**Calculated volume per atom, lattice parameter c and density of crystals of space group P3_212**

Here I collect 7 crystals of space group P3_212 together with their volume per atom, lattice parameter c and density. All values come from my own PBEsol calculations in VASP.

| crystal | volume per atom (Å³) | c (Å) | density (g/cm³) |
|---|---|---|---|
| TaSiSn | 17.3 | 6.97 | 10.5 |
| TaSiGe | 15.1 | 6.64 | 10.4 |
| TaSiAs | 15.3 | 6.73 | 10.3 |
| TaGaSi | 15.2 | 6.70 | 10.1 |
| MoSiGe | 14.0 | 6.67 | 7.8 |
| AlMoGe | 14.8 | 6.66 | 7.3 |
| AlMoSi | 14.1 | 6.57 | 5.9 |

- Broadly, I see lattice parameter c and volume per atom rising and falling together here, in the sense that a larger lattice parameter c tends to come with a larger volume per atom.
- Compare MoSiGe and TaSiGe. The lattice parameter c is 6.67 Å for MoSiGe and 6.64 Å for TaSiGe, the volume per atom 14.0 Å³ and 15.1 Å³. Here the crystal with the larger lattice parameter c has the smaller volume per atom, contrary to the trend.
- At one end of the range in lattice parameter c stands TaSiSn with 6.97 Å, at the other AlMoSi with 6.57 Å.